# C-axis product of resistivity and mean free path, volume per atom and density of states near the Fermi level in crystals that contain scandium

The table below lists the c-axis product of resistivity and mean free path, volume per atom and density of states near the Fermi level of 13 crystals that contain scandium. I calculated all values with PBEsol in VASP 6.6.1.

| crystal | c-axis product of resistivity and mean free path (×10⁻¹⁶ Ω m²) | volume per atom (Å³) | DOS within 0.2 eV of the Fermi level (states/eV per atom) |
|---|---|---|---|
| ScC2 (P6/mmm) | 5.58 | 8.2 | 0.34 |
| ScTiN2 (R-3m) | 9.32 | 10.1 | 0.32 |
| ScZrN2 (R-3m) | 10.24 | 11.5 | 0.24 |
| ScBe5 (P6/mmm) | 11.46 | 10.2 | 0.26 |
| ScP2 (P6/mmm) | 13.30 | 16.2 | 0.48 |
| Sc2AsO (R-3m) | 16.23 | 15.0 | 0.44 |
| ScAg2 (I4/mmm) | 16.55 | 18.0 | 0.40 |
| ScCu3 (I4/mmm) | 17.19 | 13.7 | 0.46 |
| Sc2Co (I4/mcm) | 19.77 | 17.9 | 1.22 |
| ScAl (CsCl type) | 19.98 | 18.7 | 0.41 |
| ScNbC2 (R-3m) | 27.87 | 11.5 | 0.16 |
| Sc2GeS (R-3m) | 40.75 | 18.7 | 0.34 |
| ScHfSn (P4/nmm) | 49.79 | 22.6 | 0.69 |

- The volume per atom and the c-axis product of resistivity and mean free path largely move in step: the larger the one, the larger the other, as a rule.
- The tendency does not hold for ScAg2 compared with ScNbC2. Although the volume per atom of ScAg2 is larger (18.0 Å³ against 11.5 Å³), its c-axis product of resistivity and mean free path, 16.55 ×10⁻¹⁶ Ω m², is smaller than the 27.87 ×10⁻¹⁶ Ω m² of ScNbC2.
- The c-axis products of resistivity and mean free path range from 5.58 ×10⁻¹⁶ Ω m² for ScC2 up to 49.79 ×10⁻¹⁶ Ω m² for ScHfSn.